## Mean nearest-neighbour distance, formation energy and density across crystals that contain selenium

Calculations with PBEsol in CP2K 2026.2 gave the mean nearest-neighbour distance, formation energy and density listed here. The table holds 14 crystals that contain selenium. The mean atomic mass is not a calculated result. It follows from the formula. Calculations of this kind leave one question open: can all these crystals be made? Some exist only on paper.

```
crystal        structure  mean nearest-neighbour distance (Å)  formation energy (eV/atom)  density (g/cm³)  mean atomic mass (u)
CsScTeSe            Pmm2                               2.8532                       -1.15             3.73                  96.1
Ba2Sn2Te3Se3       P-6m2                               3.0329                       -0.79             5.74                 113.2
LiInSe2         I4_1/amd                               2.7078                       -0.76             5.28                  69.9
ScGa2InSe6         P-3m1                               2.5765                       -0.71             5.23                  77.3
ZnCu2SiSe2S2          C2                               2.2573                       -0.47             4.74                  55.3
Sn5Se4O           I4/mmm                               2.7642                       -0.46             6.02                  92.5
TiSn3Te2Se2S4       C2/m                               2.6050                       -0.46             5.00                  78.8
Ge3Sn2TeSe2S2         Cm                               2.6471                       -0.33             5.29                  80.5
Cu2ZnSnSe4           I-4                               2.4385                       -0.33             5.59                  78.4
CdCu2GeSe4         I-42m                               2.4374                       -0.30             5.61                  78.5
Bi2SbSe3           P-3m1                               3.0306                       -0.15             7.82                 129.4
Hg5Te2Se2S           R3m                               2.6748                       -0.15             7.73                 144.8
GaInSe3           I4/mcm                               2.6284                       -0.08             5.95                  84.3
Sn3PbSe8            Cmmm                               2.7332                       -0.01             5.57                  99.6
```

As a rule, a higher mean atomic mass comes with a larger mean nearest-neighbour distance. The rule is not strict. TiSn3Te2Se2S4 and LiInSe2 are one exception. The mean atomic mass of TiSn3Te2Se2S4 is higher (78.8 u against 69.9 u). But its mean nearest-neighbour distance is smaller (2.6050 Å against 2.7078 Å). Compare also Hg5Te2Se2S with CsScTeSe. The mean atomic mass is higher for Hg5Te2Se2S (144.8 u) than for CsScTeSe (96.1 u). The mean nearest-neighbour distance of Hg5Te2Se2S (2.6748 Å) is nevertheless smaller than that of CsScTeSe (2.8532 Å). Ba2Sn2Te3Se3 has the largest mean nearest-neighbour distance, at 3.0329 Å. ZnCu2SiSe2S2 has the smallest, at 2.2573 Å.